The volume per atom, density and formation energy of 11 crystals of four elements in this table come from PBEsol calculations in VASP 6.6.1.

```
crystal      structure  volume per atom (Å³)  density (g/cm³)  formation energy (eV/atom)
MgBe5B4O12        P2/m                 7.319              3.1                     -2.4474
Mg2ZnCdS4         P3m1                22.239              3.3                     -1.0494
Al3Ga2AsN4        Imm2                12.737              4.6                     -0.7443
In8SbAs2P5         R3m                27.185              5.1                     -0.1599
Sn3TeSeS2          P-1                27.243              5.5                     -0.3484
Hg2GeSnP4          I-4                23.592              6.3                      0.0148
KScPb2O6          Amm2                15.261              6.5                     -1.5119
La4ScIn3O12        P-1                13.726              6.9                     -2.8736
LaCoCuGe2        I-4m2                17.183              7.9                     -0.5560
Co4Cu3PtO8        R-3m                 9.764              8.0                     -0.9300
ScTaGa2Pd2      Pmc2_1                16.078             10.0                     -0.5979
```

- Crystals with a larger volume per atom mostly have a higher formation energy as well.
- Compare Mg2ZnCdS4 and Al3Ga2AsN4: the volume per atom is larger for Mg2ZnCdS4 (22.239 Å³, against 12.737 Å³), but the formation energy is lower (-1.0494 eV/atom, against -0.7443 eV/atom).
- Mean formation energy: -1.9407 eV/atom for the 4 crystals that contain oxygen, -0.4916 eV/atom for the rest.